Each row of the table is one of 10 point defects in crystals that contain cadmium. The maximum shift of a host atom, outward shift of the neighbours and defect formation energy are given for each. The calculations used r2SCAN and were run in VASP 6.6.1.

```
crystal,crystal structure,defect,max. shift of a host atom (Å),mean outward shift of neighbours (Å),defect formation energy (eV)
Li2CdPd,Heusler,"Pd-on-Cd antisite, cell of 32 atoms",0.12,-0.1,-0.2
Cd5Te2SeS2,R3m,"Se-on-S antisite (site 1 of 2), cell of 30 atoms",0.09,0.1,0.0
Cd4Se3S,Pm-3m,"Se-on-S antisite, cell of 32 atoms",0.06,0.1,0.0
Mg3Zn2CdO6,P3m1,"Cd-on-Zn antisite (site 1 of 2), cell of 36 atoms",0.20,0.2,1.1
ZnCdO2,P3m1,"O vacancy (next to 3 Cd and 1 Zn), cell of 35 atoms",0.34,-0.2,2.3
SrCd2Sb2,P-3m1,"Cd-on-Sb antisite, cell of 30 atoms",0.30,0.0,2.3
ZnCd4Te5,R3m,"Te vacancy (site 2 of 5), cell of 29 atoms",0.82,-0.4,2.8
Cd5Te4S,R3m,"Te vacancy (site 4 of 4), cell of 29 atoms",0.92,-0.4,2.9
Mg2ZnCd2Te5,Cm,"Cd vacancy (site 1 of 2), cell of 29 atoms",0.28,-0.2,3.2
Cd5Se2S3,R3m,"Cd-on-Se antisite (site 1 of 2), cell of 30 atoms",0.40,0.1,4.0
```

- Start with the extremes. The Cd-on-Se antisite in Cd5Se2S3 has the highest defect formation energy in the table, at 4.0 eV. The Pd-on-Cd antisite in Li2CdPd has the lowest, at -0.2 eV.
- There is a trend here. As the maximum shift of a host atom goes up, the defect formation energy tends to go up too. Expect some exceptions.
- The trend does not hold for every pair. Compare the O vacancy in ZnCdO2 with the Cd vacancy in Mg2ZnCd2Te5. The maximum shift of a host atom of the O vacancy in ZnCdO2 is 0.34 Å, that of the Cd vacancy in Mg2ZnCd2Te5 is 0.28 Å. But the defect formation energy of the O vacancy in ZnCdO2 is lower, at 2.3 eV against 3.2 eV.
- A further case is the Te vacancy in Cd5Te4S versus the Cd-on-Se antisite in Cd5Se2S3. The Te vacancy in Cd5Te4S has the larger maximum shift of a host atom, 0.92 Å compared with 0.40 Å. Even so, its defect formation energy is lower. It comes to 2.9 eV, while the Cd-on-Se antisite in Cd5Se2S3 has 4.0 eV.